**Computed volume per atom and elastic constant C12 for crystals that contain hafnium**

The table below lists the volume per atom and elastic constant C12 of 9 crystals that contain hafnium, all calculated with vdW-DF-C09 in SIESTA 5.4.2.

```json
[
  {"crystal": "HfSeS", "structure": "P-3m1", "volume per atom (Å³)": 23.04, "C12 (GPa)": 25.5},
  {"crystal": "HfS2", "structure": "CdI2 type", "volume per atom (Å³)": 21.30, "C12 (GPa)": 30.1},
  {"crystal": "HfCd2", "structure": "cubic Laves", "volume per atom (Å³)": 20.23, "C12 (GPa)": 77.5},
  {"crystal": "HfPtSi", "structure": "half-Heusler", "volume per atom (Å³)": 18.54, "C12 (GPa)": 147.9},
  {"crystal": "HfZn2", "structure": "cubic Laves", "volume per atom (Å³)": 15.75, "C12 (GPa)": 80.7},
  {"crystal": "HfO2", "structure": "I4_1/amd", "volume per atom (Å³)": 13.92, "C12 (GPa)": 102.2},
  {"crystal": "HfTiPb2O6", "structure": "P4/mmm", "volume per atom (Å³)": 13.08, "C12 (GPa)": 135.3},
  {"crystal": "HfCdMoO6", "structure": "P312", "volume per atom (Å³)": 12.56, "C12 (GPa)": 158.5},
  {"crystal": "HfNF", "structure": "half-Heusler", "volume per atom (Å³)": 11.27, "C12 (GPa)": 84.8}
]
```

The elastic constant C12 ranges from 25.5 GPa for HfSeS to 158.5 GPa for HfCdMoO6. There is a general tendency in the table for the elastic constant C12 to be lower when the volume per atom is larger. HfPtSi and HfNF show that the rule can fail. The volume per atom is larger for HfPtSi (18.54 Å³) than for HfNF (11.27 Å³), whereas the elastic constant C12 is higher for HfPtSi (147.9 GPa) than for HfNF (84.8 GPa). The 3 crystals that contain oxygen have a mean elastic constant C12 of 132.0 GPa, compared with 74.4 GPa for the rest.